In the table below are the ionisation energy, electron affinity, mean nearest-neighbour distance and band gap of 18 films that contain chlorine. These values were not taken from elsewhere but calculated by us with PBEsol in Quantum ESPRESSO.

```
crystal,crystal structure,film,ionisation energy (eV),electron affinity (eV),mean nearest-neighbour distance (Å),band gap (eV)
LaClO(100),P4/nmm,8.1 Å,5.8,1.5,2.5226,4.27
CaCl2(111),fluorite,3.8 Å,7.3,2.3,2.9039,5.01
Ba2TlPCl2(11-20),P-6m2,8.9 Å,2.9,2.4,2.9946,0.50
Rb2ICl(110),P4/mmm,14.6 Å,5.1,1.6,3.4346,3.50
Cs2SnCl6(111),Fm-3m,11.9 Å,6.8,4.1,2.7039,2.77
Na2MnCl4(010),Pbam,11.7 Å,5.3,3.4,2.5447,1.91
RbKCl2(11-20),R-3m,4.5 Å,6.0,1.4,2.9863,4.63
NaCl(110),rock salt,9.9 Å,6.2,1.9,2.7387,4.31
Sr2CN2Cl2(100),C2/m,4.8 Å,5.2,1.7,2.0038,3.59
Ca2SbCl(11-20),P3m1,6.9 Å,3.9,2.9,2.7941,1.02
Sb2PClO(100),P4/nmm,7.8 Å,4.8,4.3,2.3937,0.52
BiSeCl(001),Pnma,15.0 Å,6.0,4.3,2.8102,1.63
CuCl(110),–,"9 Å, Cl at the surface",5.3,4.1,2.2468,1.13
Li2AgCl3(010),Immm,10.5 Å,5.8,2.8,2.5261,2.97
LaCl3(0001),P6_3/m,8.6 Å,7.1,3.1,2.7815,3.99
BaCSNCl(010),P2_1/m,11.4 Å,5.6,1.7,1.9614,3.90
AgCl(110),rock salt,21.2 Å,5.5,4.7,2.6821,0.77
KClO3(010),P2_1/m,8.4 Å,6.6,1.6,1.7373,5.04
```

Of all the entries, Rb2ICl(110) shows the largest mean nearest-neighbour distance, namely 3.4346 Å, and KClO3(010) the smallest, namely 1.7373 Å. Within this set, the band gap does not follow the mean nearest-neighbour distance in any recognisable way. Although the mean nearest-neighbour distance of Ba2TlPCl2(11-20) (2.9946 Å) is very close to that of RbKCl2(11-20) (2.9863 Å), the two differ clearly in band gap, with 0.50 eV against 4.63 eV.